### Crystals that contain tin: density, formation energy and mean nearest-neighbour distance from calculations

Each row is one of 13 crystals that contain tin, and the columns give the density, formation energy and mean nearest-neighbour distance. The numbers are calculated, using PBE+D3(BJ) as implemented in VASP.

| crystal | structure | density (g/cm³) | formation energy (eV/atom) | mean nearest-neighbour distance (Å) |
|---|---|---|---|---|
| HfSn3Se8 | Cm | 6.347 | -0.58 | 2.7059 |
| Sn4AsP3 | Pm-3m | 6.166 | -0.08 | 2.7865 |
| SnSe2 | Pa-3 | 6.130 | -0.17 | 2.7436 |
| Sn4Te2Se5S | P3m1 | 6.080 | -0.30 | 2.7599 |
| ZnSn3O4 | I4mm | 5.910 | -1.27 | 2.1018 |
| SiSn3Se8 | P-3m1 | 5.765 | -0.33 | 2.6695 |
| GeSn2O2 | I-4m2 | 5.762 | -0.50 | 2.1944 |
| ZnCuSn2O4 | I4mm | 5.529 | -0.98 | 2.0342 |
| Zn2Sn3S5 | I4/mmm | 5.040 | -0.51 | 2.5145 |
| HfSn3S8 | P2/m | 4.890 | -0.79 | 2.5646 |
| MoSnS4 | P-6m2 | 4.884 | -0.52 | 2.5003 |
| Sn2SeS3 | R-3m | 4.777 | -0.50 | 2.6053 |
| GeSnO4 | C2 | 3.791 | -1.44 | 1.8599 |

Of all the crystals here, Sn4AsP3 has the largest mean nearest-neighbour distance, at 2.7865 Å, and GeSnO4 has the smallest, at 1.8599 Å. The formation energy and the mean nearest-neighbour distance mostly go up together here. Where the formation energy is higher, the mean nearest-neighbour distance is usually larger too. Not every pair fits. For GeSn2O2 the formation energy is -0.50 eV/atom and for HfSn3Se8 it is -0.58 eV/atom, so GeSn2O2 is ahead there. Its mean nearest-neighbour distance, however, is smaller: 2.1944 Å for GeSn2O2, 2.7059 Å for HfSn3Se8.